## Films that contain ruthenium: density of states near the Fermi level and work function

This table lists density of states near the Fermi level and work function for 7 films that contain ruthenium. All values were calculated with PBE in Quantum ESPRESSO 7.5.

```
crystal         crystal structure                     film  DOS within 0.2 eV of the Fermi level (states/eV per atom)  work function (eV)
RuReW2(010)                     –   9 Å, Ru at the surface                                                        1.3                 5.0
Fe2Ru(001)                   Fmmm                   12.4 Å                                                        1.2                 4.7
AlRu(110)                       –  11 Å, Al at the surface                                                        1.0                 4.7
RuMoP(10-10)                P-62m                   10.5 Å                                                        0.9                 4.1
NbAlRu2(110)              Heusler                    4.4 Å                                                        0.8                 4.6
TaRuN(100)                 P4/nmm                    6.0 Å                                                        0.8                 4.2
Al4CoRu(11-20)               R-3m                    6.1 Å                                                        0.5                 4.4
```

A larger work function tends to go with a higher density of states near the Fermi level. Compare Al4CoRu(11-20) with RuMoP(10-10). The work function of Al4CoRu(11-20), 4.4 eV, is larger than the 4.1 eV of RuMoP(10-10). The density of states near the Fermi level of Al4CoRu(11-20), 0.5 states/eV per atom, is lower than the 0.9 states/eV per atom of RuMoP(10-10). This goes against the tendency. The work function ranges from 4.1 eV for RuMoP(10-10) to 5.0 eV for RuReW2(010).